Point defects in crystals that contain palladium: maximum shift of a host atom, density of states near the Fermi level and defect formation energy

The table lists maximum shift of a host atom, density of states near the Fermi level and defect formation energy for 10 point defects in crystals that contain palladium, calculated with PBEsol in Quantum ESPRESSO 7.5.

```
crystal	crystal structure	defect	max. shift of a host atom (Å)	DOS within 0.4 eV of the Fermi level (states/eV per atom)	defect formation energy (eV)
TlPd5As	P4/mmm	Tl vacancy, cell of 27 atoms	0.09	0.340	2.70
Fe2PdPt	I4/mmm	Pd vacancy, cell of 31 atoms	0.05	0.765	2.25
PdPtSiGe	Pmn2_1	N interstitial, cell of 33 atoms	0.59	0.256	1.92
LiPd7	Fm-3m	Pd vacancy (next to 12 Pd), cell of 31 atoms	0.05	1.110	1.76
Li2CdPd	Heusler	Li vacancy, cell of 31 atoms	0.41	0.317	1.04
Pd2Si	I4/mmm	Si interstitial, +1.5% biaxial strain in the (001) plane, cell of 25 atoms	0.06	0.467	1.01
PdF3	R-3c	F vacancy, cell of 31 atoms	0.17	0.551	0.86
AuPd3Sn2	P-3m1	Au vacancy, cell of 35 atoms	0.27	0.367	0.51
FePd3	Cu3Au type	Pd-on-Fe antisite, cell of 32 atoms	0.04	0.970	0.23
PdPtSi	I-4m2	Pd-on-Pt antisite, cell of 24 atoms	0.01	0.418	0.16
```

A larger maximum shift of a host atom generally goes with a lower density of states near the Fermi level here, though not in every case. Compare the Pd vacancy in Fe2PdPt and the Pd-on-Pt antisite in PdPtSi. The Pd vacancy in Fe2PdPt has a larger maximum shift of a host atom (0.05 Å vs 0.01 Å), but its density of states near the Fermi level is higher: 0.765 states/eV per atom vs 0.418 states/eV per atom. The Pd vacancy in LiPd7 has the highest density of states near the Fermi level at 1.110 states/eV per atom. The N interstitial in PdPtSiGe has the lowest density of states near the Fermi level at 0.256 states/eV per atom.